Maximum atomic spin moment and gap between filled and empty levels of selenium-doped crystals

For each of 7 selenium-doped crystals, the table shows the maximum atomic spin moment and gap between filled and empty levels. These are calculated values (PBEsol, CP2K 2026.2). The geometries used here had been relaxed with r2SCAN first.

```
crystal	crystal structure	defect	max. spin moment of an atom (μB)	gap between filled and empty levels (eV)
KFeCl4	P2_1/c	Se-doped, cell of 24 atoms	3.9	0.289
K2BrCl	R-3m	Se-doped, cell of 28 atoms	0.9	0.237
Cs3RbBr4	Im-3m	Se-doped, cell of 32 atoms	0.9	0.000
BaBr2	Pnma	Se-doped, cell of 24 atoms	0.9	0.579
SrF2	fluorite	Se-doped, cell of 24 atoms	0.9	0.000
LaBr3	P6_3/m	Se-doped, cell of 24 atoms	0.8	0.477
CuCSN	P6_3mc	Se-doped, cell of 32 atoms	0.5	0.000
```

The 4 crystals that contain bromine have a mean gap between filled and empty levels of 0.323 eV, the rest one of 0.096 eV. Knowing the gap between filled and empty levels of a crystal in this table says little about its maximum atomic spin moment.